**The band gaps of crystals of space group Cmmm that contain oxygen**

Calculations with r2SCAN in VASP 6.6.1 supplied the band gaps for the 9 crystals of space group Cmmm that contain oxygen listed here. All structures entered the calculations already relaxed, the relaxation having been done with LDA. No calculation was needed for the mean atomic mass, which is fixed by the composition of each crystal.

```
crystal  mean atomic mass (u)  band gap (eV)
MnGeO4                   31.9          0.671
HfV2WO8                  49.4          0.000
TaRuO4                   57.7          0.000
TiV2WO8                  38.5          0.000
SnSiO4                   35.1          3.179
HfSnO4                   60.2          3.170
ZrTiO4                   33.8          2.608
HfGeO4                   52.5          2.360
ZrHfO4                   55.6          4.268
```

No consistent connection between mean atomic mass and band gap can be read from these values.